## Density and mean nearest-neighbour distance across a set of crystals that contain hafnium

The table below lists the calculated density and mean nearest-neighbour distance of 12 crystals that contain hafnium, obtained with r2SCAN in the unnamed code. The mean atomic mass is included for reference. It follows from the formula and is not an outcome of the calculations.

```
crystal    structure  density (g/cm³)  mean nearest-neighbour distance (Å)  mean atomic mass (u)
Hf3GeO8         Immm            8.673                               1.9742                 61.34
Zr2HfTiO8      I-42m            6.745                               1.9795                 44.73
HfPbO3          P4mm           10.076                               2.1371                 86.74
LaHfNO2         Imma            8.687                               2.1509                 72.68
HfTiTaN3        P3m1           11.747                               2.1808                 74.89
HfMo5CN5        P3m1            9.908                               2.1838                 61.69
Zr3HfO8        Pm-3m            7.343                               2.1959                 48.35
ZrHfNbN3        I4mm            9.729                               2.2076                 67.44
HfTiWC         P-6m2           11.739                               2.3503                105.55
Hf5Al2C3        R-3m           10.348                               2.4050                 98.24
HfTaW2Si4         Pm           11.560                               2.5182                104.93
ZrHfTi2W8       P3m1           14.287                               2.7777                153.01
```

Looking down the table, the crystals with a larger mean nearest-neighbour distance mostly show a higher mean atomic mass as well. Not every crystal follows this pattern. Compare Zr3HfO8 and HfPbO3, whose mean nearest-neighbour distance values are 2.1959 Å and 2.1371 Å, respectively. Although the mean nearest-neighbour distance of Zr3HfO8 is larger, its mean atomic mass (48.35 u) is lower than that of HfPbO3 (86.74 u). A similar case is HfMo5CN5 compared with LaHfNO2. Although the mean nearest-neighbour distance of HfMo5CN5 is larger (2.1838 Å versus 2.1509 Å), its mean atomic mass is lower, at 61.69 u compared with 72.68 u. Among these crystals, ZrHfTi2W8 has the largest mean nearest-neighbour distance at 2.7777 Å, while Hf3GeO8 has the smallest at 1.9742 Å. It is worth keeping in mind that such calculations say nothing about whether every one of these crystals can be made. Some are known only on paper.